Crystals of space group Cmcm that contain selenium: band gap, volume per atom and density

This table holds calculated band gap, volume per atom and density for 7 crystals of space group Cmcm that contain selenium. The method is PBEsol, the program Quantum ESPRESSO 7.5. As a rule, PBEsol underestimates band gaps relative to measurement.

```
crystal  band gap (eV)  volume per atom (Å³)  density (g/cm³)
CuSe             0.000                  19.0            6.236
BaSe2            0.000                  33.6            4.860
RbAuSe           1.672                  31.8            6.293
CsCuSe2          0.795                  37.8            3.892
PbSe             0.000                  28.6            8.296
VSe              0.221                  16.6            6.479
MnSeO4           0.167                  13.0            4.199
```

No clear link between band gap and density appears in these data.